# Table of maximum atomic spin moment and gap between filled and empty levels for point defects in crystals that contain oxygen

GPAW 26.7.0 with local orbitals calculations with PBE supplied the maximum atomic spin moment and gap between filled and empty levels of the 10 point defects in crystals that contain oxygen tabulated below. The geometries used here come from an earlier relaxation with PBEsol.

```
crystal      crystal structure                                                                 defect  max. spin moment of an atom (μB)  gap between filled and empty levels (eV)
AlGa3O6                     Cm                                                               11.1% Zn                             0.091                                      0.00
SiGe2SnO8                   C2                                             Sb-doped, cell of 24 atoms                             0.179                                      0.18
MgZn2O3                 Cmc2_1                                                                16.7% N                             0.211                                      0.00
TiO2                  I4_1/amd  Ti vacancy, +2.4% biaxial strain in the (001) plane, cell of 23 atoms                             0.369                                      0.06
ScGaO3                    C2/m                                                                16.7% N                             0.288                                      0.07
TiSiGe2N4O2                 P1                                                                8.33% C                             0.240                                      1.00
ZrHfSi2O8                  I-4                             Si vacancy (site 2 of 2), cell of 23 atoms                             0.433                                      0.42
BAsO4                      I-4                                             Ge-doped, cell of 30 atoms                             0.103                                      0.00
TiSiN2O                     Cc                                                                 25% Cl                             0.395                                      0.23
InGaZnO4                   R3m                                             Cd-doped, cell of 28 atoms                             0.142                                      0.00
```

Averaged over the 4 crystals that contain silicon, the gap between filled and empty levels is 0.46 eV, against 0.02 eV for the rest. The gap between filled and empty levels and the maximum atomic spin moment mostly rise together in this table.

Against the trend, Sb-doped SiGe2SnO8 combines a larger gap between filled and empty levels than the Ti vacancy in TiO2 (0.18 eV versus 0.06 eV) with a smaller maximum atomic spin moment (0.179 μB versus 0.369 μB). Likewise, TiSiGe2N4O2 with 8.33% C has a larger gap between filled and empty levels than TiSiN2O with 25% Cl (1.00 eV compared with 0.23 eV), while its maximum atomic spin moment is smaller, at 0.240 μB against 0.395 μB.